# Crystals that contain zirconium: shear modulus, formation energy, elastic constant C11 and transverse speed of sound

We calculated the shear modulus, formation energy, elastic constant C11 and transverse speed of sound of 12 crystals that contain zirconium with MACE-MPA-0, using MACE 0.3.16. The table collects the results.

| crystal | structure | shear modulus (GPa) | formation energy (eV/atom) | C11 (GPa) | transverse speed of sound (km/s) |
|---|---|---|---|---|---|
| ZrCu2Hg | Heusler | 48.42 | -0.1146 | 150.62 | 2.146 |
| CaZrSb2 | R-3m | 31.57 | -0.8074 | 90.84 | 2.395 |
| ZrMoN2 | R-3m | 69.47 | -0.9001 | 322.70 | 2.966 |
| BaSrZrPbO6 | P4_2/mmc | 68.42 | -2.5823 | 217.48 | 3.220 |
| ZrHf3N4 | Pm-3m | 125.75 | -1.7958 | 505.07 | 3.235 |
| ZrCoAs | half-Heusler | 86.37 | -0.8200 | 308.98 | 3.393 |
| SrZr2PbO6 | Fm-3m | 81.75 | -2.9479 | 306.96 | 3.571 |
| CaMgZr2P4 | P4/mmm | 54.12 | -0.9855 | 207.82 | 3.718 |
| Sr2ZrNbO6 | P4/m | 75.38 | -3.1296 | 217.53 | 3.730 |
| Zr2TiNb2N5 | R-3m | 109.75 | -1.4316 | 421.91 | 3.899 |
| ZrTiN2 | P4/mmm | 124.89 | -1.6788 | 417.26 | 4.476 |
| ZrTaC2 | P4/mmm | 218.55 | -0.7819 | 613.07 | 4.628 |

The elastic constant C11 ranges from 90.84 GPa for CaZrSb2 up to 613.07 GPa for ZrTaC2. Crystals with a higher shear modulus mostly have a higher elastic constant C11 too. SrZr2PbO6 and ZrMoN2 go against this. SrZr2PbO6 has the higher shear modulus, 81.75 GPa to 69.47 GPa, while its elastic constant C11 of 306.96 GPa is lower than the 322.70 GPa of ZrMoN2. Mean elastic constant C11: 416.74 GPa for the 4 crystals that contain nitrogen, 264.16 GPa for all others. A calculation of this kind does not settle whether each crystal can be made. Several may exist only on paper.